For 13 crystals that contain selenium the calculated band gaps are given below. The calculations used PBE and were run in CP2K 2026.2. The structures used here come from earlier relaxations with r2SCAN+D3(BJ). The mean atomic masses were worked out from the formulas alone.

```
crystal             mean atomic mass (u)  band gap (eV)
WSeS (C2/m)                           98           1.00
W2Mo2Se3S5 (Cm)                       80           0.97
WSeS (P6_3mc)                         98           0.96
WMo3Se7S (Cm)                         88           0.90
W2TeSe3 (C2/m)                       122           0.85
Mo2SeS3 (P-3m1)                       61           0.31
TiSn2SeS5 (P3m1)                      58           0.30
Sn2SeS3 (P-3m1)                       69           0.00
Nb2WMoSe8 (Pmm2)                      91           0.00
WMoTe2Se2 (Pmn2_1)                   115           0.00
TaNbSe2S2 (P3m1)                      83           0.00
Nb2W2TeSe2S5 (Pm)                     83           0.00
NbPtSe4 (P2/m)                       101           0.00
```

Knowing the band gap of a crystal here says little about its mean atomic mass.

It should be kept in mind that calculations like these do not show which of the crystals can be made. Some have so far been described only on paper.